Density, formation energy and volume per atom in a set of crystals of space group R3m that contain nitrogen

Below are 9 crystals of space group R3m that contain nitrogen. Their density, formation energy and volume per atom come from PBE calculations carried out in Quantum ESPRESSO 7.5. The formula alone fixes the mean atomic mass, so this column is not a calculated result. Whether every crystal listed here can actually be made is not settled by these calculations, and some are purely hypothetical.

```
crystal    density (g/cm³)  formation energy (eV/atom)  volume per atom (Å³)  mean atomic mass (u)
CrMoCN               7.483                       -0.12                  9.65                 43.49
YScGa2N4             5.978                       -0.81                 11.44                 41.17
CoCu3N               7.529                        0.47                 11.63                 52.72
ZrTaCN              10.545                       -1.13                 11.74                 74.55
Al2In2BN5            5.128                       -0.37                 11.80                 36.44
CdSiN2               5.586                       -0.07                 12.52                 42.13
Hf2TiN2             10.930                       -1.45                 13.15                 86.57
Zr2Hf2N3            10.111                       -1.50                 13.64                 83.06
Al3InSb3N            4.757                       -0.08                 25.09                 71.88
```

Among these crystals, Al3InSb3N has the lowest density, 4.757 g/cm³, while that of Hf2TiN2 is highest, 10.930 g/cm³. Crystals with a higher mean atomic mass mostly have a higher density as well.

Al3InSb3N and YScGa2N4 go against this tendency: Al3InSb3N has the higher mean atomic mass (71.88 u against 41.17 u), yet its density, 4.757 g/cm³, is lower than that of YScGa2N4, 5.978 g/cm³. Although the atoms of Al3InSb3N are heavier, it is the less dense of the two. Its atoms take up more room: the volume per atom is 25.09 Å³, against 11.44 Å³ for YScGa2N4. Density is mean atomic mass over volume per atom, so the volume difference outweighs the mass difference.